Calculated band gaps of crystals of space group C2

For 11 crystals of space group C2, the band gaps were calculated with PBE in GPAW. The values are given below. Values of mean atomic mass follow directly from the chemical formula.

| crystal | mean atomic mass (u) | band gap (eV) |
|---|---|---|
| Ta3Si5Ge | 83.99 | 0.000 |
| HfCoNiSi2 | 70.46 | 0.000 |
| Sn3Pb2C5 | 83.06 | 0.000 |
| MgHg3Sn2Se8 | 106.80 | 0.440 |
| Ge3Pb2C5 | 69.23 | 0.970 |
| Si3Pb2C5 | 55.87 | 1.666 |
| Mg2SiSnN4 | 31.43 | 2.092 |
| Li4Hf2WMoO12 | 42.83 | 2.619 |
| Li2HfWO6 | 47.22 | 3.299 |
| YScTaNbO8 | 44.64 | 3.495 |
| TiSi2O6 | 22.23 | 4.146 |

Where the mean atomic mass is higher, the band gap is mostly smaller. Against the tendency, the band gap of MgHg3Sn2Se8 is larger than that of HfCoNiSi2 (0.440 eV against 0.000 eV), although MgHg3Sn2Se8 has the higher mean atomic mass (106.80 u against 70.46 u).